For 17 crystals that contain oxygen, the minimum direct gap, maximum zone-centre phonon frequency without LO shift, density and formation energy were calculated with PBE using the unnamed code, and the results are given below. Some of these crystals exist only on paper. Calculations like these do not show whether they can be made.

```
crystal             minimum direct gap (eV)  max. phonon at Γ, no LO shift (cm⁻¹)  density (g/cm³)  formation energy (eV/atom)
Al3GaO6 (R3)                           4.64                                701.01             4.52                     −2.6792
Mg4Bi2O9 (P-3c1)                       1.23                                595.71             6.12                     −1.8283
SrO2 (I4/mmm)                          3.07                                887.26             4.59                     −1.8751
Ba2NbBiO6 (Amm2)                       1.18                                757.21             6.35                     −2.3924
SrCaHf2O6 (P4/mmm)                     3.80                                827.79             6.83                     −3.2317
SrHf2PbO6 (Pmm2)                       3.37                                734.14             8.54                     −2.8995
ZrO2 (Pca2_1)                          3.98                                697.25             5.88                     −3.3974
AlBiO3 (R3c)                           3.05                                696.31             8.24                     −2.0455
Mg4Se3O (R3m)                          1.42                                561.77             3.16                     −1.3925
YTaPb2O6 (Amm2)                        3.16                                768.25             8.00                     −2.3156
TiSiO4 (P-42_1m)                       1.62                                834.41             4.16                     −2.7316
ZrTi3O8 (P2/m)                         2.00                                767.62             4.47                     −3.0771
Na3VO4 (I-42m)                         4.00                                802.84             2.49                     −2.1541
TiSnPb2O6 (Pmm2)                       1.89                                701.06             8.12                     −1.8202
Mg5ZnO6 (R3)                           2.82                                528.11             3.21                     −2.4210
CsInWMoO8 (P3m1)                       4.19                                975.00             4.21                     −2.0603
ScAlSi2O7 (C2)                         4.64                               1062.75             3.38                     −2.9741
```

The minimum direct gap and the density show no clear relation in this table. The highest density in the table belongs to SrHf2PbO6, at 8.54 g/cm³, and the lowest to Na3VO4, at 2.49 g/cm³.